# Density, elastic constant C11 and formation energy across a set of crystals of space group P3m1 that contain phosphorus

Below are density, elastic constant C11 and formation energy for 11 crystals of space group P3m1 that contain phosphorus. Every value is a calculated result. The calculations used r2SCAN and were run in VASP. The results say nothing about whether every crystal can be made. Some of these crystals exist only on paper.

```
crystal,density (g/cm³),C11 (GPa),formation energy (eV/atom)
Al3AsP2,2.84,162.01,-0.70
Al3SbP2,3.15,139.91,-0.50
GaAlP2,3.23,168.68,-0.62
AlInP2,3.68,137.12,-0.52
AlIn2P3,4.05,133.89,-0.47
In2BAsP2,4.78,84.17,0.04
Ga2InSbP2,4.88,119.10,-0.24
In3SbP2,5.09,98.85,-0.27
InBPN,5.10,256.47,-0.26
In2AsP,5.15,107.85,-0.37
AlInBiP,5.52,94.52,-0.20
```

The elastic constant C11 is highest for InBPN (256.47 GPa) and lowest for In2BAsP2 (84.17 GPa). The data show an inverse tendency. A higher formation energy generally comes with a lower elastic constant C11. InBPN and AlInP2 are an example of an exception. Although the formation energy of InBPN is higher, at -0.26 eV/atom against -0.52 eV/atom, its elastic constant C11 is higher, at 256.47 GPa against 137.12 GPa.